For 6 crystals of space group Pbcn, the density and shortest interatomic distance were calculated with PBEsol. The calculations were run in the unnamed code, and the results are collected in the table.

```
crystal  density (g/cm³)  shortest distance (Å)
PbO2                9.65                   2.14
W2C                17.09                   2.10
Mo2C                9.25                   2.08
MgH2                1.48                   1.90
TiO2                4.36                   1.87
SiO2                4.31                   1.77
```

A tendency can be seen for the density to be higher in crystals whose shortest interatomic distance is larger. An exception is found for PbO2 and W2C: the shortest interatomic distance of PbO2 is larger (2.14 Å against 2.10 Å), yet its density is lower (9.65 g/cm³ against 17.09 g/cm³).